### On the transverse speed of sound, mean nearest-neighbour distance, longitudinal speed of sound and density of elemental crystals

The following table holds calculated transverse speed of sound, mean nearest-neighbour distance, longitudinal speed of sound and density for 15 elemental crystals. The calculations used GFN1-xTB and were run in tblite.

```
crystal  structure  transverse speed of sound (km/s)  mean nearest-neighbour distance (Å)  longitudinal speed of sound (km/s)  density (g/cm³)
C          diamond                              11.9                               1.5348                                18.4            3.583
C           I4/mmm                              11.2                               1.5198                                17.7            3.405
Ti             fcc                               3.7                               2.9617                                 7.3            4.327
Ti             hcp                               3.6                               2.9559                                 7.2            4.344
Ru             fcc                               3.6                               2.7091                                 5.9           11.938
Ru             hcp                               3.5                               2.6868                                 5.9           11.941
W              bcc                               2.8                               2.8105                                 5.2           17.863
Ge        P4_32_12                               2.7                               2.5060                                 4.5            5.391
Ge             R-3                               2.5                               2.4606                                 4.4            5.378
Ge            Ia-3                               2.5                               2.4337                                 4.5            5.344
Ir             fcc                               2.3                               2.7831                                 4.1           20.941
Ge           Pm-3m                               2.2                               2.7060                                 4.8            6.087
Ir             hcp                               1.8                               2.7572                                 3.8           20.721
Rh             hcp                               1.8                               2.7118                                 4.5           11.884
Ag             hcp                               1.6                               2.9788                                 3.9            9.472
```

The longitudinal speed of sound and the transverse speed of sound mostly rise together: crystals with a higher longitudinal speed of sound usually show a higher transverse speed of sound. Compare Ge (Pm-3m) and Ge (R-3): the first has the higher longitudinal speed of sound, 4.8 km/s against 4.4 km/s, but its transverse speed of sound is lower, 2.2 km/s against 2.5 km/s. Of the crystals in the table, C (diamond) has the highest longitudinal speed of sound, 18.4 km/s, and Ir (hcp) the lowest longitudinal speed of sound, 3.8 km/s.